# Substitution energy, maximum gap near the Fermi level, change in volume per atom and distance to the site's neighbours for point defects in crystals that contain silicon

Here we collect 11 point defects in crystals that contain silicon. For each one the table gives the substitution energy, maximum gap near the Fermi level, change in volume per atom and distance to the site's neighbours, calculated with PBE using VASP.

```
crystal     crystal structure                                                                 defect  substitution energy (eV)  max. gap near the Fermi level (eV)  change in volume (%)  mean distance to neighbours (Å)
Si3N4                   Fd-3m                                             Bi-doped, cell of 28 atoms                       9.5                                 0.5                  7.55                             2.19
SiSnC2                    R3m                                             Pb-doped, cell of 28 atoms                       2.7                                 1.2                  3.71                             2.31
SiGeSnN4                   Pm                                             Bi-doped, cell of 28 atoms                       4.0                                 0.5                  3.09                             2.18
Mg4SiGeO8                P3m1                                             Li-doped, cell of 28 atoms                       4.0                                 3.8                  2.26                             2.30
Si3GeSn2N8                 C2                                             Al-doped, cell of 28 atoms                       1.0                                 1.5                  1.67                             1.88
Al2Ga2SiO8               C2/m                                             Ge-doped, cell of 26 atoms                       2.7                                 2.4                  1.49                             1.90
Si3GeC4                  P3m1                                              B-doped, cell of 32 atoms                       1.9                                 1.8                  1.38                             1.97
Si3Ge3N8                 R-3m                                              C-doped, cell of 28 atoms                       3.1                                 1.1                  1.05                             1.96
SiC                    P6_3mc                                             Al-doped, cell of 48 atoms                       1.6                                 1.9                  0.68                             1.99
HfSiC2                    R3m  Nb-doped, +2.25% biaxial strain in the (0001) plane, cell of 28 atoms                       0.8                                 1.2                 −0.35                             2.07
Si3SnC4                 P-43m                                              N-doped, cell of 32 atoms                       0.0                                 1.4                 −0.45                             2.01
```

Crystals with a higher substitution energy tend to have a larger change in volume per atom as well, though not in every case. Not every pair follows this. For C-doped Si3Ge3N8 the substitution energy is 3.1 eV and the change in volume per atom is 1.05 %. For Al-doped Si3GeSn2N8 they are 1.0 eV and 1.67 %. So the higher substitution energy here comes with the smaller change in volume per atom. The 5 crystals that contain carbon have a mean substitution energy of 1.4 eV. For the others the mean is 4.0 eV. Bi-doped Si3N4 comes out on top in substitution energy, at 9.5 eV, while N-doped Si3SnC4 sits at the bottom with 0.0 eV.

All defects here are neutral. Their energies refer to atoms exchanged with the pure elements.